VASP calculations with PBEsol gave the mean nearest-neighbour distance, band gap and maximum zone-centre phonon frequency without LO shift of the 11 crystals of space group P-43m tabulated below.

| crystal | mean nearest-neighbour distance (Å) | band gap (eV) | max. phonon at Γ, no LO shift (cm⁻¹) |
|---|---|---|---|
| Cu4SO | 1.8795 | 1.1 | 603.12 |
| Hf3TiO8 | 1.9883 | 3.4 | 733.54 |
| Zr3HfO8 | 2.0840 | 4.1 | 720.48 |
| Ga4Sb3N | 2.2784 | 0.0 | 409.61 |
| Si3Sb4 | 2.6240 | 0.0 | 352.77 |
| CdHg3Se4 | 2.6489 | 0.0 | 177.45 |
| K4TiSe4 | 2.7819 | 2.1 | 334.80 |
| Rb4TiSe4 | 2.8458 | 2.2 | 329.59 |
| Cs4TiSe4 | 2.9221 | 2.1 | 328.49 |
| CdSn3Te4 | 2.9279 | 0.0 | 121.07 |
| Rb4ZrSe4 | 2.9438 | 2.6 | 271.92 |

- Maximum zone-centre phonon frequency without LO shift and mean nearest-neighbour distance tend to run opposite ways: a higher maximum zone-centre phonon frequency without LO shift mostly means a smaller mean nearest-neighbour distance.
- Rb4TiSe4 is an exception: its maximum zone-centre phonon frequency without LO shift is higher than that of CdHg3Se4 (329.59 cm⁻¹ against 177.45 cm⁻¹), yet its mean nearest-neighbour distance is larger (2.8458 Å against 2.6489 Å).
- Hf3TiO8 has the highest maximum zone-centre phonon frequency without LO shift in the table (733.54 cm⁻¹), CdSn3Te4 the lowest maximum zone-centre phonon frequency without LO shift (121.07 cm⁻¹).
- Crystals that contain oxygen (3 in the table) average 685.71 cm⁻¹ in maximum zone-centre phonon frequency without LO shift, the remaining ones 290.71 cm⁻¹.
- Down the group, the maximum zone-centre phonon frequency without LO shift decreases step by step: K4TiSe4 334.80 cm⁻¹, Rb4TiSe4 329.59 cm⁻¹, Cs4TiSe4 328.49 cm⁻¹.